The lattice thermal conductivity at 300 K and elastic constant C12 in this table come from PET-OMat-S calculations in UPET and cover 8 crystals that contain arsenic.

| crystal | lattice thermal conductivity at 300 K (W/(m K)) | C12 (GPa) |
|---|---|---|
| Zn2GeSnAs4 (I-4) | 11 | 40.07 |
| Al2InAs3 (P3m1) | 20 | 36.92 |
| Al5SbAs3P (R3m) | 26 | 38.19 |
| Al3GaIn2As6 (P3m1) | 15 | 40.85 |
| In2SbAs (P3m1) | 8 | 32.14 |
| B5SbAs3P (R3m) | 193 | 51.55 |
| NaMgAs (P4/nmm) | 2 | 6.71 |
| GaIn2As3 (I-4m2) | 13 | 22.24 |

On the whole, lattice thermal conductivity at 300 K rises with elastic constant C12 in this table, with some exceptions. One case against the trend: for Zn2GeSnAs4 the elastic constant C12 is 40.07 GPa and the lattice thermal conductivity at 300 K is 11 W/(m K), for Al2InAs3 the elastic constant C12 is 36.92 GPa and the lattice thermal conductivity at 300 K is 20 W/(m K). The higher elastic constant C12 here comes with the lower lattice thermal conductivity at 300 K. Of all entries, B5SbAs3P has the highest elastic constant C12, at 51.55 GPa, and NaMgAs has the lowest, at 6.71 GPa.